Calculated minimum direct gaps of crystals of space group R-3m

For 10 crystals of space group R-3m, the minimum direct gaps were calculated with HSE06, using the unnamed plane-wave code, and the results are collected in the following table. Prior to these calculations, each crystal structure was relaxed with r2SCAN. The column of mean atomic masses was derived from the formulas, not from the calculations.

| crystal | mean atomic mass (u) | minimum direct gap (eV) |
|---|---|---|
| CaZnO2 | 34 | 3.930 |
| LuCuO2 | 68 | 4.076 |
| Ba3P2O8 | 46 | 7.027 |
| CuScO2 | 35 | 3.652 |
| Zr4HfO10 | 47 | 5.365 |
| ZnCdO2 | 52 | 1.567 |
| CsCd4P3 | 84 | 0.640 |
| Ge3Sn3N8 | 49 | 2.197 |
| HgPb3Se4 | 142 | 0.869 |
| SnPbSe2 | 121 | 0.214 |

Of the crystals listed, Ba3P2O8 has the largest minimum direct gap (7.027 eV), while SnPbSe2 has the smallest minimum direct gap (0.214 eV). Crystals with a larger minimum direct gap are generally found to have a lower mean atomic mass, although the trend is not followed in every case. Exceptions do occur. For LuCuO2, a minimum direct gap of 4.076 eV is found together with a mean atomic mass of 68 u, and for CuScO2, a minimum direct gap of 3.652 eV together with a mean atomic mass of 35 u. Thus LuCuO2 has the larger minimum direct gap, but its mean atomic mass is higher. A second departure from the trend is seen for Ba3P2O8 and CaZnO2. Here the larger minimum direct gap is held by Ba3P2O8, at 7.027 eV as opposed to 3.930 eV, whereas its mean atomic mass of 46 u is higher than the value of 34 u calculated for CaZnO2. If the crystals that contain oxygen are taken separately, 6 in number, their mean minimum direct gap is found to be 4.269 eV, compared with 0.980 eV for the remainder.